**Table of density, lattice parameter c and volume per atom for crystals of space group P4mm that contain fluorine**

The density, lattice parameter c and volume per atom of 6 crystals of space group P4mm that contain fluorine are tabulated below. I obtained them from calculations with PBE, carried out in the unnamed code. Mean atomic mass is fixed by the formula, so it is not a result of these calculations.

\begin{tabular}{lrrrr}
\hline
crystal & density (g/cm³) & c (Å) & mean atomic mass (u) & volume per atom (Å³) \\
\hline
La2AsClF2 & 5.7 & 6.992 & 71.0 & 20.7 \\
La2SbClF2 & 5.8 & 7.112 & 78.8 & 22.6 \\
La2BiClF2 & 6.7 & 7.152 & 93.4 & 23.2 \\
La2SbBrF2 & 6.2 & 7.299 & 86.2 & 23.3 \\
Pb2BrClF2 & 7.0 & 7.789 & 94.6 & 22.4 \\
Ba2Cd2BiAsF2 & 6.6 & 9.861 & 102.7 & 25.8 \\
\hline
\end{tabular}

Crystals with a higher density tend to have a higher mean atomic mass as well, though not in every case. An example against the trend: La2BiClF2 has a higher density than Ba2Cd2BiAsF2, 6.7 g/cm³ compared with 6.6 g/cm³, and still a lower mean atomic mass, 93.4 u compared with 102.7 u.

Pb2BrClF2 has the highest density in the table, at 7.0 g/cm³, and La2AsClF2 the lowest density, at 5.7 g/cm³. I see a steady increase of the density in La2AsClF2 5.7 g/cm³, La2SbClF2 5.8 g/cm³, La2BiClF2 6.7 g/cm³, where one element moves down its group from one crystal to the next.